### Comparing transverse speed of sound, elastic constant C11 and elastic constant C13 across crystals of four elements

For 15 crystals of four elements, the transverse speed of sound, elastic constant C11 and elastic constant C13 were calculated with GFN1-xTB. The calculations were done in tblite. The table shows the results. Unlike the other values, the mean atomic mass is not a result of the calculations. It is taken from the formula.

| crystal | transverse speed of sound (km/s) | C11 (GPa) | mean atomic mass (u) | C13 (GPa) |
|---|---|---|---|---|
| Si7GeSnC7 (P3m1) | 4.90 | 316.12 | 29.50 | 91.9 |
| MgGa4CdO8 (R3m) | 2.41 | 161.42 | 38.83 | 67.2 |
| Al3Ga2AsP4 (R3m) | 3.40 | 124.06 | 41.92 | 34.8 |
| Al2Ga3As2P3 (R3m) | 3.02 | 117.20 | 50.59 | 34.7 |
| Al2GaAs2P (I-4m2) | 2.90 | 115.96 | 50.75 | 50.1 |
| Co6PdPtSi8 (R3) | 2.70 | 235.94 | 54.99 | 121.7 |
| AlGaIn2P4 (P-4m2) | 2.78 | 120.03 | 56.28 | 57.8 |
| Ga3InAsP3 (P3m1) | 2.82 | 116.94 | 61.48 | 36.7 |
| Si3Ge4Sn2C (R3m) | 2.29 | 127.96 | 62.42 | 55.2 |
| Al2Ga5As6P (R3m) | 2.53 | 99.07 | 63.08 | 30.6 |
| Al3Ga3SbAs5 (P3m1) | 2.25 | 95.03 | 65.54 | 36.4 |
| Ga2In3AsP4 (R3m) | 2.53 | 108.90 | 68.27 | 44.4 |
| GaInAsP (P3m1) | 2.34 | 99.63 | 72.61 | 39.2 |
| Ga5SbAs3P (R3m) | 2.31 | 94.36 | 72.61 | 33.5 |
| GaIn2AsP2 (I-4m2) | 2.23 | 106.74 | 72.71 | 54.7 |

- The columns for elastic constant C13 and elastic constant C11 show a trend. The elastic constant C11 mostly increases as the elastic constant C13 increases.
- The trend does not hold for GaIn2AsP2 and Al3Ga2AsP4. GaIn2AsP2 has an elastic constant C13 of 54.7 GPa, while Al3Ga2AsP4 has 34.8 GPa. However, GaIn2AsP2 has an elastic constant C11 of 106.74 GPa, which is lower than the 124.06 GPa of Al3Ga2AsP4.
- Co6PdPtSi8 has an elastic constant C13 of 121.7 GPa. This is the highest elastic constant C13 in the table. Al2Ga5As6P has the lowest elastic constant C13, at 30.6 GPa.